### Band gap, mean nearest-neighbour distance and effective electron mass in a set of crystals that contain aluminium

For this report, the band gap, mean nearest-neighbour distance and effective electron mass of 9 crystals that contain aluminium were calculated with LDA using the unnamed code, and the results are collected in the following table.

| crystal | band gap (eV) | mean nearest-neighbour distance (Å) | electron mass (mₑ) |
|---|---|---|---|
| AlInO3 (R3c) | 2.6 | 1.92 | 0.31 |
| SrHfAl2O6 (I-42m) | 3.2 | 1.96 | 1.11 |
| LaLuAl2O6 (I-42m) | 3.8 | 1.97 | 0.70 |
| LaZrAlPbO6 (F-43m) | 3.0 | 2.07 | 0.68 |
| YSc2Al2N5 (Imm2) | 0.4 | 2.12 | 0.28 |
| ScAl2InN4 (Pmmm) | 1.9 | 2.14 | 0.34 |
| Al6As3P2N (Cm) | 0.3 | 2.22 | 0.18 |
| AlInP2 (R3m) | 1.1 | 2.40 | 0.35 |
| Al6Sb3As2P (P3m1) | 0.4 | 2.49 | 0.36 |

The effective electron mass ranges from 0.18 mₑ for Al6As3P2N, which has the smallest effective electron mass, up to 1.11 mₑ for SrHfAl2O6, which has the largest effective electron mass. Crystals with a larger effective electron mass tend to have a larger band gap as well, although this is a general tendency and not a strict rule. An example that breaks the trend is Al6Sb3As2P, whose effective electron mass of 0.36 mₑ is larger than the 0.31 mₑ of AlInO3, but whose band gap of 0.4 eV is smaller than the 2.6 eV of AlInO3. The 4 crystals that contain oxygen have a mean effective electron mass of 0.70 mₑ, compared with 0.30 mₑ for the rest.